**Films that contain oxygen: calculated mean nearest-neighbour distance and ionisation energy**

For 9 films that contain oxygen, the mean nearest-neighbour distance and ionisation energy were calculated with PBE. The program used was VASP. The table below shows the results.

| crystal | crystal structure | film | mean nearest-neighbour distance (Å) | ionisation energy (eV) |
|---|---|---|---|---|
| Li2CrO3(001) | C2/c | 4.7 Å | 1.8354 | 3.43 |
| Zr2HfO6(010) | – | 8 Å, Hf at the surface | 2.0191 | 3.87 |
| Si2SO3(100) | – | 8 Å, S at the surface | 1.8292 | 4.33 |
| MgSiO3(0001) | R-3 | 4.6 Å | 1.8208 | 4.49 |
| Ta2O5(010) | – | 13 Å, O at the surface | 1.9439 | 5.60 |
| HfO2(100) | C2/m | 18.9 Å | 1.9895 | 5.65 |
| Ti3Se2O4(001) | – | 7 Å, Se at the surface | 2.0564 | 6.15 |
| AlNO4(100) | I-4 | 9.2 Å | 1.4165 | 7.33 |
| SnO2(0001) | P3_221 | 10.6 Å | 1.9611 | 7.45 |

Knowing the mean nearest-neighbour distance of a crystal in this table does not tell us much about its ionisation energy.